### Volume per atom and density of crystals that contain titanium

For 10 crystals that contain titanium, volume per atom and density were calculated with PET-OMAD-S using UPET and are tabulated below. The formula alone gives the mean atomic mass. It is not a calculated result.

```
crystal              volume per atom (Å³)  mean atomic mass (u)  density (g/cm³)
MgTiH3 (Cmcm)                       8.812                 15.04             2.83
Ti3CN2 (P-3m1)                      9.468                 30.60             5.37
HfTiVN3 (P3m1)                      9.747                 53.22             9.07
Ti4O5 (I4/m)                        9.808                 30.16             5.11
TiGeO4 (Cmmm)                       9.892                 30.75             5.16
KLaTi2O6 (Fm-3m)                   11.833                 36.97             5.19
Sr3ZrTi2O9 (P4/mmm)                12.589                 39.59             5.22
Ba2HfTiO6 (P4/mmm)                 13.470                 59.70             7.36
Ti2TaPdSi4 (Pmmm)                  14.479                 61.93             7.10
TiNbAl4CuRu (Pmm2)                 14.820                 51.66             5.79
```

The largest volume per atom belongs to TiNbAl4CuRu, at 14.820 Å³. The smallest volume per atom belongs to MgTiH3, at 8.812 Å³. Crystals with a larger volume per atom mostly have a higher mean atomic mass. KLaTi2O6 is an exception: its volume per atom is larger than that of HfTiVN3 (11.833 Å³ against 9.747 Å³), yet its mean atomic mass is lower (36.97 u against 53.22 u). Likewise, TiNbAl4CuRu has a larger volume per atom than Ba2HfTiO6 (14.820 Å³ against 13.470 Å³), and its mean atomic mass (51.66 u) is nonetheless lower than that of Ba2HfTiO6 (59.70 u). The volume per atom hardly separates HfTiVN3 (9.747 Å³) from TiGeO4 (9.892 Å³), while the mean atomic mass does, at 53.22 u and 30.75 u.